Crystals of four elements: static permittivity and bulk modulus

We calculated static permittivity and bulk modulus for 9 crystals of four elements with PBEsol. VASP was used for all runs. The results are listed below.

| crystal | structure | static relative permittivity | bulk modulus (GPa) |
|---|---|---|---|
| Mg4CdSe4S | Imm2 | 8 | 51 |
| SiGe2SnO8 | Cmmm | 15 | 229 |
| ZrHfGe2O8 | I-4 | 18 | 230 |
| Hf2GeSnO8 | Cmm2 | 21 | 217 |
| BaMo2PbO8 | I-4 | 27 | 69 |
| CaTi2PbO6 | Pmm2 | 28 | 66 |
| ZnSnBi2O6 | R3 | 34 | 103 |
| SnSbClO2 | Cmcm | 44 | 61 |
| Y2ScGaN4 | R3m | 59 | 186 |

The bulk modulus ranges from 51 GPa for Mg4CdSe4S to 230 GPa for ZrHfGe2O8. In this table the bulk modulus and the static permittivity show no clear relation. Of the crystals listed, 3 contain germanium. Their mean bulk modulus is 225 GPa, against 89 GPa for the others.